The table lists minimum direct gaps for 13 crystals that contain zirconium, calculated with LDA in Quantum ESPRESSO 7.5. The calculations use structures relaxed with r2SCAN. Unlike the other columns, the mean atomic mass comes from the formula alone.

```
crystal	structure	minimum direct gap (eV)	mean atomic mass (u)
ZrWO5	Pm	1.03	50.72
ZrSn2PbO6	Fm-3m	1.78	63.18
ZrTiO4	Pmmm	1.87	33.85
ZrSnO3	P4mm	2.11	51.59
Zr3Ge3N8	R3	2.29	43.12
ZrHfPb2O6	Fm-3m	2.31	78.01
ZrAl2PbO6	R32	2.81	44.84
ZrHfTi2O8	Cm	2.91	41.12
Sr2ZrO4	I4/mmm	3.27	47.21
BaZrO3	cubic perovskite	3.32	55.31
SrZrO3	cubic perovskite	3.54	45.37
CaZrO3	cubic perovskite	3.54	35.86
KLaZr2O6	I-42m	3.63	45.64
```

There is no evident relation between the mean atomic mass and the minimum direct gap among the crystals listed. For ZrWO5 and ZrSnO3, the mean atomic mass is nearly equal (50.72 u, 51.59 u), whereas the minimum direct gap is clearly not (1.03 eV, 2.11 eV).